For 12 crystals that contain vanadium, the mean nearest-neighbour distance and density were calculated with LDA, using CP2K, and are listed below. The mean atomic mass follows from the chemical formula and is not a result of the calculations.

```
crystal,structure,mean atomic mass (u),mean nearest-neighbour distance (Å),density (g/cm³)
VB2,P6/mmm,24.2,1.89,5.4
ScVSi2,Pmn2_1,38.0,2.45,4.3
TiVSiGe,Pm,49.9,2.49,6.0
Cs3VO4,I-42m,64.2,2.14,4.5
V3B4,Immm,28.0,1.93,5.7
V3Sb2,R-3m,79.3,2.61,7.7
V2Cd2O7,C2/m,39.9,1.79,4.9
VMoSi4,Cmme,43.2,2.53,5.7
V3Si,Pm-3n,45.2,2.37,6.1
VGe2Sb,R3m,79.5,2.55,7.0
ZrVSe4,Pc,76.3,2.51,6.1
VSi2,P6_222,35.7,2.45,4.9
```

Crystals with a higher mean atomic mass tend to have a larger mean nearest-neighbour distance. Cs3VO4 and VMoSi4 depart from this tendency. The mean atomic mass of Cs3VO4 is higher (64.2 u against 43.2 u), but its mean nearest-neighbour distance is smaller (2.14 Å against 2.53 Å). The mean nearest-neighbour distance ranges from 1.79 Å for V2Cd2O7 to 2.61 Å for V3Sb2.